For 14 point defects in crystals that contain lanthanum, the defect formation energy and maximum gap near the Fermi level below were calculated with PBE in VASP 6.6.1.

| crystal | crystal structure | defect | defect formation energy (eV) | max. gap near the Fermi level (eV) |
|---|---|---|---|---|
| LaTaO4 | P2_1/c | Ta vacancy, cell of 23 atoms | 13.6 | 2.47 |
| La2O3 | P-3m1 | La interstitial, +2% biaxial strain in the (0001) plane, cell of 31 atoms | 13.1 | 2.99 |
| LaScNb2O8 | I-4 | O vacancy (site 2 of 2), cell of 23 atoms | 5.4 | 2.25 |
| LaYNb2O8 | C2 | La interstitial, cell of 25 atoms | 3.7 | 2.23 |
| RbLaS2 | R-3m | Rb vacancy, −2% biaxial strain in the (0001) plane, cell of 27 atoms | 3.4 | 2.72 |
| LaCrO3 | R-3c | Li interstitial, cell of 31 atoms | 2.5 | 1.33 |
| NaLaSeO | R3m | Cu interstitial, cell of 29 atoms | 2.2 | 1.51 |
| CsLaZnTe3 | Cmcm | Te-on-Zn antisite, cell of 36 atoms | 1.9 | 0.78 |
| LaBeSbO | P4/nmm | Be interstitial, cell of 33 atoms | 1.9 | 0.49 |
| LaYAl2O6 | R32 | Y-on-Al antisite, cell of 40 atoms | 1.3 | 4.60 |
| Ba2LaNbO6 | C2/m | O interstitial, cell of 31 atoms | 0.5 | 3.05 |
| La2LuY3O9 | Cm | Lu-on-Y antisite (site 3 of 3), cell of 30 atoms | 0.2 | 3.63 |
| LaCuO2 | R-3m | La-on-Cu antisite, cell of 32 atoms | 0.1 | 1.55 |
| LaYO3 | P3m1 | Y-on-La antisite (site 2 of 3), cell of 45 atoms | -0.3 | 3.92 |

The defect formation energy does not follow the maximum gap near the Fermi level in any clear way here. The highest defect formation energy belongs to the Ta vacancy in LaTaO4, the lowest to the Y-on-La antisite in LaYO3.

Each defect is neutral, and its energy assumes that atoms are exchanged with the pure elements.